For 8 crystals of space group C2/m, the densities of states near the Fermi level were obtained from r2SCAN calculations carried out with the unnamed plane-wave code, and the results are collected in the following table. The underlying structures are those obtained from an earlier relaxation with PBEsol. Mean atomic masses are fixed by the chemical formula and therefore require no calculation.

```
crystal    DOS within 0.2 eV of the Fermi level (states/eV per atom)  mean atomic mass (u)
RhIr3                                                          0.919                 169.9
MgHg2                                                          0.299                 141.8
Al4Pt3                                                         0.199                  99.0
Ni3Sn2Sb2                                                      0.411                  93.9
AlAg                                                           0.210                  67.4
Ge3C                                                           0.298                  57.5
ZrTi3N4                                                        0.394                  36.4
ZrTi4N5                                                        0.398                  35.3
```

No clear relation between the mean atomic mass and the density of states near the Fermi level appears in this table. The density of states near the Fermi level is highest for RhIr3, with 0.919 states/eV per atom, and lowest for Al4Pt3, with 0.199 states/eV per atom.